## Maximum zone-centre phonon frequency without LO shift, volume per atom and bulk modulus calculated for crystals of space group Pmm2 that contain lead

For 13 crystals of space group Pmm2 that contain lead, the maximum zone-centre phonon frequency without LO shift, volume per atom and bulk modulus were obtained from SevenNet-l3i5 calculations in SevenNet and are collected in the following table.

| crystal | max. phonon at Γ, no LO shift (cm⁻¹) | volume per atom (Å³) | bulk modulus (GPa) |
|---|---|---|---|
| TaAlPb2O6 | 702.5 | 12.59 | 170 |
| BaZr2PbO6 | 670.7 | 15.37 | 125 |
| BaSn2PbO6 | 633.2 | 14.52 | 125 |
| SrHfTiPbO6 | 757.4 | 13.64 | 122 |
| Pt4PbBi2Sb | 163.5 | 23.01 | 100 |
| GaCu6Pb | 228.3 | 14.35 | 96 |
| HfTi2Pb3O9 | 704.4 | 13.93 | 65 |
| Ti2SnPb3O9 | 767.7 | 14.68 | 61 |
| Lu2Zn4CoPb4 | 219.1 | 21.98 | 60 |
| Sc2Zn4CoPb4 | 220.4 | 21.09 | 59 |
| Ge7Pb | 226.1 | 25.90 | 53 |
| CdAg2Pb | 118.6 | 22.53 | 53 |
| SrTi2PbO6 | 742.8 | 13.98 | 53 |

The volume per atom ranges from 12.59 Å³ for TaAlPb2O6 to 25.90 Å³ for Ge7Pb. A higher maximum zone-centre phonon frequency without LO shift is generally accompanied by a smaller volume per atom, although the trend is not strict. A deviation is observed for Ti2SnPb3O9 compared with TaAlPb2O6. Its maximum zone-centre phonon frequency without LO shift is higher (767.7 cm⁻¹ against 702.5 cm⁻¹), but its volume per atom (14.68 Å³) is larger than that of TaAlPb2O6 (12.59 Å³). Another deviation is observed for BaZr2PbO6, whose maximum zone-centre phonon frequency without LO shift is higher than that of GaCu6Pb (670.7 cm⁻¹ versus 228.3 cm⁻¹). Nevertheless, the volume per atom obtained for BaZr2PbO6, 15.37 Å³, is larger than the 14.35 Å³ found for GaCu6Pb. The mean volume per atom amounts to 14.10 Å³ for the 7 crystals that contain oxygen and to 21.48 Å³ for the others. For GaCu6Pb and Ge7Pb, the maximum zone-centre phonon frequency without LO shift is practically identical, at 228.3 cm⁻¹ and 226.1 cm⁻¹, whereas the volume per atom differs markedly, at 14.35 Å³ and 25.90 Å³.